### Calculated net spin moment per atom and volume per atom of crystals of space group Cmm2

The net spin moment per atom and volume per atom of 11 crystals of space group Cmm2 are collected here. Each value is the result of a calculation with PBEsol in VASP 6.6.1.

```
crystal      net moment per atom (μB)  volume per atom (Å³)
VIr2RuO8                         0.05                10.318
Hf2TaVO8                         0.17                11.646
MnFe2PtB2                        0.86                 9.699
ZrCo3Ni3Si6                      0.03                11.863
FeCo2Ni2W3                       0.26                12.258
Fe7CoB4                          1.02                 8.576
HfTi2WO8                         0.13                11.133
MnFe2NiB2                        0.71                 8.589
MnFe2PdB2                        0.83                 9.492
TaNb2VO8                         0.26                11.307
Ti2VWSe8                         0.07                21.105
```

Ti2VWSe8 has the largest volume per atom in the table, 21.105 Å³. The smallest volume per atom belongs to Fe7CoB4, at 8.576 Å³. The volume per atom mostly runs against the net spin moment per atom. A larger net spin moment per atom usually comes with a smaller volume per atom. Compare FeCo2Ni2W3 with VIr2RuO8. With 0.26 μB against 0.05 μB, FeCo2Ni2W3 has the larger net spin moment per atom. Its volume per atom, however, is larger, at 12.258 Å³ against 10.318 Å³.